The table lists the minimum optical phonon frequency and maximum zone-centre phonon frequency without LO shift of 11 crystals that contain germanium, calculated with PET-OMAD-S in UPET.

```
crystal,min. optical phonon at Γ (cm⁻¹),"max. phonon at Γ, no LO shift (cm⁻¹)"
SiGe3C2 (P6_3/mmc),-49.81,363.8
Si3Ge2SnC2 (Cmm2),63.79,735.7
Zn6GeSn (Pmm2),-55.83,202.7
TiTaGe2 (Pmmm),100.50,246.1
Ge3SnS4 (C2/m),-70.16,236.8
W2SiGeTe8 (Pmmm),-61.28,260.9
HfSi3Ge2C2 (P3m1),-109.43,794.4
Si2GeSnC2 (Imm2),77.03,743.1
MgGeO2 (R-3m),-88.12,506.6
Ti3NbGe4 (Pmmm),-39.59,319.9
ZnGeTe2 (I4/mcm),-59.05,190.7
```

The maximum zone-centre phonon frequency without LO shift and the minimum optical phonon frequency show no clear relation in this table. Of the crystals in the table, TiTaGe2 has the highest minimum optical phonon frequency, at 100.50 cm⁻¹, and HfSi3Ge2C2 has the lowest minimum optical phonon frequency, at -109.43 cm⁻¹.

The table reports imaginary phonon frequencies as negative values. A structure with one or more of these is not stable in this form.